## Crystals of space group R3m that contain selenium: computed maximum zone-centre phonon frequency without LO shift, effective hole mass, elastic constant C33 and elastic constant C13

This memo covers 10 crystals of space group R3m that contain selenium. For each one the table gives maximum zone-centre phonon frequency without LO shift, effective hole mass, elastic constant C33 and elastic constant C13, as calculated with LDA in SIESTA.

| crystal | max. phonon at Γ, no LO shift (cm⁻¹) | hole mass (mₑ) | C33 (GPa) | C13 (GPa) |
|---|---|---|---|---|
| MgPbSeS | 240.9 | 0.265 | 108.51 | 49.0 |
| Cd5Se4S | 292.8 | 0.167 | 93.44 | 46.5 |
| MgZnSe2 | 310.0 | 0.318 | 103.67 | 44.6 |
| MgPbTeSe | 212.2 | 0.256 | 85.21 | 41.9 |
| MoTeSe | 322.9 | 1.047 | 61.53 | 21.7 |
| Na2Li2TeSe | 296.0 | 0.592 | 46.30 | 20.5 |
| Sc2Te2Se | 262.4 | 0.230 | 55.47 | 18.3 |
| Ga4TeSe2S | 321.9 | 0.207 | 38.78 | 15.6 |
| Al4TeSe2S | 466.3 | 0.302 | 38.10 | 13.6 |
| Al2SeS | 486.5 | 0.446 | 40.48 | 12.8 |

In most cases a higher maximum zone-centre phonon frequency without LO shift goes along with a lower elastic constant C13. The trend breaks for MgZnSe2 and Sc2Te2Se. With 310.0 cm⁻¹ against 262.4 cm⁻¹, the maximum zone-centre phonon frequency without LO shift of MgZnSe2 is higher, while its elastic constant C13 of 44.6 GPa is higher than the 18.3 GPa of Sc2Te2Se.

Another exception is Cd5Se4S compared with MgPbTeSe. Cd5Se4S has the higher maximum zone-centre phonon frequency without LO shift (292.8 cm⁻¹ against 212.2 cm⁻¹), yet its elastic constant C13 of 46.5 GPa is higher than the 41.9 GPa of MgPbTeSe. For maximum zone-centre phonon frequency without LO shift, the mean is 254.4 cm⁻¹ across the 3 crystals that contain magnesium and 349.8 cm⁻¹ across the others.